Table of density and volume per atom: crystals of space group P-4m2 that contain sulfur

For this sheet I ran SevenNet-l3i5 calculations in SevenNet on 7 crystals of space group P-4m2 that contain sulfur. The table gives the resulting density and volume per atom. I did not calculate the mean atomic mass. It is fixed by the chemical formula alone.

```
crystal,mean atomic mass (u),density (g/cm³),volume per atom (Å³)
MgZnS2,38,2.949,21.7
ZnCuS2,48,4.246,18.9
ZrSnS4,56,4.275,21.9
CdZnS2,60,4.358,23.0
Zr3HfS8,59,4.630,21.2
InAgS2,72,4.714,25.3
Hg4TeS3,128,7.264,29.3
```

Crystals with a higher mean atomic mass mostly have a larger volume per atom as well. The tendency does not hold for ZnCuS2 and MgZnS2: although the mean atomic mass of ZnCuS2 (48 u) is higher than that of MgZnS2 (38 u), the volume per atom of ZnCuS2 (18.9 Å³) is smaller than that of MgZnS2 (21.7 Å³). The 3 crystals that contain zinc have a mean volume per atom of 21.2 Å³. For the others the mean is 24.4 Å³. In this table Hg4TeS3 has the largest volume per atom, 29.3 Å³, and ZnCuS2 the smallest, 18.9 Å³.